Mean nearest-neighbour distance and bulk modulus for a set of crystals that contain oxygen

This table gives calculated values of the mean nearest-neighbour distance and bulk modulus for 10 crystals that contain oxygen. The calculations used MACE-MPA-0 as implemented in MACE. Unlike the other columns, the mean atomic mass is not calculated but taken from the formula of each crystal.

| crystal | structure | mean nearest-neighbour distance (Å) | bulk modulus (GPa) | mean atomic mass (u) |
|---|---|---|---|---|
| Mg4Zn3O7 | R3m | 2.1349 | 160.6 | 28.95 |
| KZr2AlO6 | Fm-3m | 2.2668 | 137.7 | 34.45 |
| HfTi2SiO8 | C2/m | 1.8782 | 215.4 | 35.86 |
| SiGe3Sn4O16 | Immm | 1.9148 | 196.0 | 40.70 |
| Ba2TiMnO6 | P4/mmm | 2.1647 | 149.6 | 47.35 |
| Zn6TeSO4 | Cm | 2.0969 | 87.5 | 51.33 |
| MgCd3O4 | Pm-3m | 2.3423 | 126.9 | 53.19 |
| Y4S5O | P2_12_12 | 2.5154 | 71.4 | 53.19 |
| LuYO3 | C2/m | 2.2300 | 153.2 | 62.37 |
| Ba3SrI4O2 | Cm | 2.9022 | 22.9 | 103.92 |

On the whole, the crystals whose mean nearest-neighbour distance is larger are those whose bulk modulus is lower. The trend does not hold everywhere. Compared with Zn6TeSO4, LuYO3 has a larger mean nearest-neighbour distance (2.2300 Å against 2.0969 Å), but its bulk modulus is higher (153.2 GPa against 87.5 GPa). The highest bulk modulus in the table belongs to HfTi2SiO8 (215.4 GPa), the lowest to Ba3SrI4O2 (22.9 GPa).